For this exercise we calculated the formation energy and minimum direct gap of 9 crystals of space group C2/m with PBE+D3(BJ), using VASP, and collected the results in the table.

```
crystal   formation energy (eV/atom)  minimum direct gap (eV)
Li2As3                        -0.244                    0.536
NiPtO4                        -0.559                    0.472
Ga3SeS2                       -0.659                    1.209
HgBiO2                        -0.801                    1.168
AgBiCl4                       -0.865                    1.665
ZnCd3Cl8                      -1.175                    3.631
MgCdH4O4                      -1.428                    2.959
MgZnH4O4                      -1.490                    3.364
CdSiO3                        -2.061                    2.201
```

In most cases, the crystal with the larger minimum direct gap has the lower formation energy. A counterexample is found in ZnCd3Cl8 and CdSiO3: 3.631 eV against 2.201 eV in minimum direct gap, so ZnCd3Cl8 has the larger minimum direct gap, but -1.175 eV/atom against -2.061 eV/atom in formation energy, so its formation energy is higher. Split the table into the 3 crystals that contain cadmium and the rest. The mean minimum direct gap is 2.930 eV in the first group and 1.402 eV in the second. Of the crystals in the table, ZnCd3Cl8 has the largest minimum direct gap, 3.631 eV, and NiPtO4 has the smallest, 0.472 eV.